Using the unnamed code with r2SCAN, mean nearest-neighbour distance, density of states near the Fermi level and minimum optical phonon frequency were computed for 8 crystals of two elements, and these values make up the table below.

```json
[
  {"crystal": "In2Ag (antifluorite)", "mean nearest-neighbour distance (Å)": 2.8643, "DOS within 0.2 eV of the Fermi level (states/eV per atom)": 0.3, "min. optical phonon at Γ (cm⁻¹)": 103.1},
  {"crystal": "ZrB2 (P6/mmm)", "mean nearest-neighbour distance (Å)": 2.0686, "DOS within 0.2 eV of the Fermi level (states/eV per atom)": 0.1, "min. optical phonon at Γ (cm⁻¹)": 454.4},
  {"crystal": "Ta2Nb3 (R-3m)", "mean nearest-neighbour distance (Å)": 2.8209, "DOS within 0.2 eV of the Fermi level (states/eV per atom)": 1.2, "min. optical phonon at Γ (cm⁻¹)": 109.4},
  {"crystal": "LiAu (NiAs type)", "mean nearest-neighbour distance (Å)": 2.6638, "DOS within 0.2 eV of the Fermi level (states/eV per atom)": 0.2, "min. optical phonon at Γ (cm⁻¹)": 79.3},
  {"crystal": "MgGa3 (Cu3Au type)", "mean nearest-neighbour distance (Å)": 2.9274, "DOS within 0.2 eV of the Fermi level (states/eV per atom)": 0.3, "min. optical phonon at Γ (cm⁻¹)": 95.5},
  {"crystal": "Hf2Ni (antifluorite)", "mean nearest-neighbour distance (Å)": 2.6765, "DOS within 0.2 eV of the Fermi level (states/eV per atom)": 1.4, "min. optical phonon at Γ (cm⁻¹)": 150.0},
  {"crystal": "OsO2 (rutile)", "mean nearest-neighbour distance (Å)": 1.9454, "DOS within 0.2 eV of the Fermi level (states/eV per atom)": 0.4, "min. optical phonon at Γ (cm⁻¹)": 162.4},
  {"crystal": "Al2Mo (P4/mmm)", "mean nearest-neighbour distance (Å)": 2.6580, "DOS within 0.2 eV of the Fermi level (states/eV per atom)": 0.5, "min. optical phonon at Γ (cm⁻¹)": 161.9}
]
```

Next, set minimum optical phonon frequency against mean nearest-neighbour distance. On the whole, the crystals with a higher minimum optical phonon frequency are those with a smaller mean nearest-neighbour distance. Against the tendency, In2Ag combines a higher minimum optical phonon frequency than LiAu (103.1 cm⁻¹ against 79.3 cm⁻¹) with a mean nearest-neighbour distance that is larger (2.8643 Å against 2.6638 Å).